We calculated band gaps for 11 crystals of space group C2/m with HSE06@PBE, using GPAW 26.7.0, and put the results in the table below. All structures had already been relaxed with PBE+D3(BJ) before these calculations. Just to be clear, the mean atomic mass comes from the formula, not from the calculations.

```
crystal	mean atomic mass (u)	band gap (eV)
Ga3SeS2	59	2.03
Bi4Se5S	126	0.52
AlAuCl4	61	2.71
WMoSe4	99	1.23
Ga3Te2Se	91	1.25
WMoTe4	132	1.01
WMoS4	68	1.31
AsPS3	40	1.09
CdSiO3	38	3.88
Mg2SnBr6	72	3.50
ZrHf2Se2S4	82	1.42
```

Crystals with a larger band gap mostly have a lower mean atomic mass. Mg2SnBr6 and AsPS3 don't follow the trend. The band gap of Mg2SnBr6 is 3.50 eV, that of AsPS3 1.09 eV, yet Mg2SnBr6 has the higher mean atomic mass: 72 u against 40 u. The range of band gap runs from 0.52 eV for Bi4Se5S up to 3.88 eV for CdSiO3.